All entries in the table come from PBEsol calculations in SIESTA 5.4.2 and give the band gap and effective electron mass of 10 crystals that contain antimony. Before the property calculations, each structure was relaxed with r2SCAN.

| crystal | structure | band gap (eV) | electron mass (mₑ) |
|---|---|---|---|
| Al4Sb3As | R3m | 0.47 | 0.1 |
| AlSbO3 | cubic perovskite | 1.08 | 0.1 |
| Mg2Sb3AsO12 | Cmm2 | 0.91 | 0.2 |
| NbIn2SbO8 | Cm | 1.65 | 0.4 |
| NaSb3H2O9 | P-1 | 1.81 | 0.4 |
| LaSc2SbO6 | R32 | 1.09 | 0.5 |
| NbAl2SbO8 | Cm | 2.81 | 0.6 |
| TlSbO3 | R-3 | 1.04 | 0.7 |
| BiSbO3 | R-3 | 1.96 | 0.7 |
| Nb2SbPO10 | Pm | 0.30 | 0.7 |

The mean effective electron mass is 0.3 mₑ among the 3 crystals that contain aluminium and 0.5 mₑ among the rest. Compared across the table, effective electron mass and band gap follow no evident pattern.